Calculations with MACE-MPA-0 in MACE supplied the formation energy and longitudinal speed of sound shown here for 10 crystals of space group Cm that contain nitrogen. Values of mean atomic mass follow from the formula alone.

```
crystal      mean atomic mass (u)  formation energy (eV/atom)  longitudinal speed of sound (km/s)
Zr2Ta3NbN3                  95.58                     −1.0102                                5.65
AlGa3InAs4N                 66.47                     −0.2805                                4.64
Sc3AlIn3N7                  43.17                     −0.8346                                7.28
AlGa4InN6                   42.06                     −0.5679                                6.98
YAlGaN3                     37.94                     −1.1615                                6.98
YAl4Ga3N8                   32.38                     −1.0270                                7.62
Al4GaInN6                   31.38                     −1.0261                                8.26
Si2Ge2SN4O                  30.55                     −0.8895                                7.70
ScAl4Ga3N8                  29.63                     −1.1074                                8.24
B4PN3                       14.53                     −0.5264                               11.44
```

Values of longitudinal speed of sound range from 4.64 km/s for AlGa3InAs4N up to 11.44 km/s for B4PN3. In general, a higher longitudinal speed of sound goes with a lower mean atomic mass in this table. Consider Sc3AlIn3N7 and YAlGaN3. Although the longitudinal speed of sound of Sc3AlIn3N7 is higher (7.28 km/s against 6.98 km/s), its mean atomic mass is higher: 43.17 u against 37.94 u.